Below are calculated density of states near the Fermi level, distance to the site's neighbours and substitution energy for 7 point defects in crystals that contain germanium. The method throughout is rev-vdW-DF2, and the code is VASP 6.6.1.

```
crystal,crystal structure,defect,DOS within 0.4 eV of the Fermi level (states/eV per atom),mean distance to neighbours (Å),substitution energy (eV)
Si2Ge5Sn,P3m1,"Sb-doped, cell of 32 atoms",0.191,2.669,0.4
GeSe2,CdI2 type,"Sb-doped, cell of 27 atoms",0.312,2.717,-0.1
GaGe2SbTe5,P3m1,"Pb-doped, cell of 36 atoms",0.347,3.176,-0.3
GeSn2Se6,P-3m1,"Bi-doped, cell of 36 atoms",0.374,2.854,0.9
GeSnSe4,P-3m1,"Al-doped, cell of 24 atoms",0.456,2.591,-0.8
AuGe2SbTe5,P3m1,"Pb-doped, cell of 36 atoms",0.510,3.188,-0.4
CdSiGe2Te5,P3m1,"Li-doped, cell of 36 atoms",0.536,2.881,-0.6
```

No crystal in the table has a density of states near the Fermi level above that of Li-doped CdSiGe2Te5 (0.536 states/eV per atom) or below that of Sb-doped Si2Ge5Sn (0.191 states/eV per atom). Where the substitution energy is higher, the density of states near the Fermi level is usually lower. For Bi-doped GeSn2Se6 and Sb-doped GeSe2 the rule breaks down. The substitution energy is 0.9 eV for Bi-doped GeSn2Se6 and -0.1 eV for Sb-doped GeSe2, while the density of states near the Fermi level is 0.374 states/eV per atom for Bi-doped GeSn2Se6 and 0.312 states/eV per atom for Sb-doped GeSe2, so the density of states near the Fermi level of Bi-doped GeSn2Se6 is higher. The defects are neutral, and their energies are for atoms exchanged with the pure elements.